**Calculated Poisson's ratio, mean nearest-neighbour distance and estimated Vickers hardness for crystals of three elements**

The table below lists the Poisson's ratio, mean nearest-neighbour distance and estimated Vickers hardness of 8 crystals of three elements, all calculated with MACE-MPA-0 in MACE.

```
crystal	structure	Poisson's ratio	mean nearest-neighbour distance (Å)	estimated Vickers hardness (GPa)
AlGa4As5	R3m	0.289	2.4807	5
Si3GeC2	I-4m2	0.302	1.9946	10
AlInP2	P3m1	0.304	2.4303	5
B3SbP2	Imm2	0.305	2.0292	9
GaIn3Sb4	Amm2	0.307	2.7780	3
Al4As3P	Pc	0.314	2.4270	6
In6As5N	P31m	0.322	2.4767	4
In2AsP	R3m	0.324	2.6141	4
```

Estimated Vickers hardness runs from 3 GPa for GaIn3Sb4 up to 10 GPa for Si3GeC2. Estimated Vickers hardness and mean nearest-neighbour distance broadly run against each other here: a higher estimated Vickers hardness usually comes with a smaller mean nearest-neighbour distance. It does not hold for AlGa4As5 against In6As5N: estimated Vickers hardness 5 GPa against 4 GPa, but mean nearest-neighbour distance 2.4807 Å against 2.4767 Å, so the mean nearest-neighbour distance of AlGa4As5 is larger. Splitting the table, the 4 crystals that contain indium average 4 GPa in estimated Vickers hardness, and the rest average 8 GPa.